The table below lists the density of states near the Fermi level and Fermi velocity of 14 crystals that contain scandium, as calculated with PBE in Elk. Prior to these calculations, each crystal structure was relaxed with PBEsol. Unlike the other columns, the mean atomic mass is obtained from the formula alone and was not calculated.

```json
[
  {"crystal": "ScBi (rock salt)", "mean atomic mass (u)": 127.0, "DOS within 0.2 eV of the Fermi level (states/eV per atom)": 0.2, "mean Fermi velocity (×10⁵ m/s)": 6.450},
  {"crystal": "ScB2 (P6/mmm)", "mean atomic mass (u)": 22.2, "DOS within 0.2 eV of the Fermi level (states/eV per atom)": 0.3, "mean Fermi velocity (×10⁵ m/s)": 6.043},
  {"crystal": "ScS (rock salt)", "mean atomic mass (u)": 38.5, "DOS within 0.2 eV of the Fermi level (states/eV per atom)": 0.5, "mean Fermi velocity (×10⁵ m/s)": 7.492},
  {"crystal": "ScPt (CsCl type)", "mean atomic mass (u)": 120.0, "DOS within 0.2 eV of the Fermi level (states/eV per atom)": 0.6, "mean Fermi velocity (×10⁵ m/s)": 7.652},
  {"crystal": "ScCu (CsCl type)", "mean atomic mass (u)": 54.3, "DOS within 0.2 eV of the Fermi level (states/eV per atom)": 0.7, "mean Fermi velocity (×10⁵ m/s)": 4.969},
  {"crystal": "ScPt3 (Cu3Au type)", "mean atomic mass (u)": 157.5, "DOS within 0.2 eV of the Fermi level (states/eV per atom)": 0.7, "mean Fermi velocity (×10⁵ m/s)": 3.932},
  {"crystal": "YMgScOs (F-43m)", "mean atomic mass (u)": 87.1, "DOS within 0.2 eV of the Fermi level (states/eV per atom)": 0.7, "mean Fermi velocity (×10⁵ m/s)": 3.990},
  {"crystal": "ScTe (NiAs type)", "mean atomic mass (u)": 86.3, "DOS within 0.2 eV of the Fermi level (states/eV per atom)": 0.8, "mean Fermi velocity (×10⁵ m/s)": 3.457},
  {"crystal": "Sc2C (P-3m1)", "mean atomic mass (u)": 34.0, "DOS within 0.2 eV of the Fermi level (states/eV per atom)": 0.9, "mean Fermi velocity (×10⁵ m/s)": 2.124},
  {"crystal": "MgSc (CsCl type)", "mean atomic mass (u)": 34.6, "DOS within 0.2 eV of the Fermi level (states/eV per atom)": 1.2, "mean Fermi velocity (×10⁵ m/s)": 3.241},
  {"crystal": "ScNb3 (P2/m)", "mean atomic mass (u)": 80.9, "DOS within 0.2 eV of the Fermi level (states/eV per atom)": 1.3, "mean Fermi velocity (×10⁵ m/s)": 3.100},
  {"crystal": "LiSc (CsCl type)", "mean atomic mass (u)": 25.9, "DOS within 0.2 eV of the Fermi level (states/eV per atom)": 1.4, "mean Fermi velocity (×10⁵ m/s)": 2.476},
  {"crystal": "Sc3In (Cu3Au type)", "mean atomic mass (u)": 62.4, "DOS within 0.2 eV of the Fermi level (states/eV per atom)": 1.8, "mean Fermi velocity (×10⁵ m/s)": 1.713},
  {"crystal": "ErSc (WC type)", "mean atomic mass (u)": 106.1, "DOS within 0.2 eV of the Fermi level (states/eV per atom)": 4.3, "mean Fermi velocity (×10⁵ m/s)": 0.833}
]
```

The density of states near the Fermi level and the Fermi velocity are seen to move in opposite directions in most cases, so that crystals with a higher density of states near the Fermi level tend to show a lower Fermi velocity. If ScPt is compared with ScBi, the tendency is seen to be reversed. The density of states near the Fermi level of ScPt (0.6 states/eV per atom) is higher than that of ScBi (0.2 states/eV per atom), whereas its Fermi velocity (7.652 ×10⁵ m/s) is higher than that of ScBi (6.450 ×10⁵ m/s). The same is observed for ScNb3 relative to Sc2C: with 1.3 states/eV per atom against 0.9 states/eV per atom, the density of states near the Fermi level of ScNb3 is higher, and yet its Fermi velocity is higher, at 3.100 ×10⁵ m/s compared with 2.124 ×10⁵ m/s.